Listed here are 7 point defects in crystals that contain oxygen with their distance to the site's neighbours and change in volume per atom, all calculated at the LDA+U level using SIESTA.

| crystal | crystal structure | defect | mean distance to neighbours (Å) | change in volume (%) |
|---|---|---|---|---|
| TaVO5 | Pmm2 | 5% N | 1.6811 | -1.41 |
| ZnO | P6_3mc | 25% Cu | 1.9399 | -1.27 |
| Zn3CdO4 | Pm | Cu-doped, cell of 32 atoms | 1.9509 | -2.17 |
| MgZn4O5 | Imm2 | 12.5% Fe | 1.9725 | 0.63 |
| Zr2HfTiO8 | Pm | N-doped, cell of 24 atoms | 2.0138 | -0.06 |
| Sr2ZrTiO6 | I4/m | 16.7% N | 2.0590 | 1.95 |
| GaCuO2 | P6_3/mmc | 6.25% F | 2.0696 | 2.12 |

Of these crystals, GaCuO2 with 6.25% F has the largest change in volume per atom, at 2.12 %, whilst Cu-doped Zn3CdO4 has the smallest change in volume per atom, at -2.17 %. On the whole, the distance to the site's neighbours is larger where the change in volume per atom is larger.

The tendency does not hold for TaVO5 with 5% N against Cu-doped Zn3CdO4: the change in volume per atom is larger for TaVO5 with 5% N (-1.41 % against -2.17 %), whereas its distance to the site's neighbours is smaller (1.6811 Å against 1.9509 Å). The mean change in volume per atom is -0.94 % for the 3 crystals that contain zinc and 0.65 % for the others.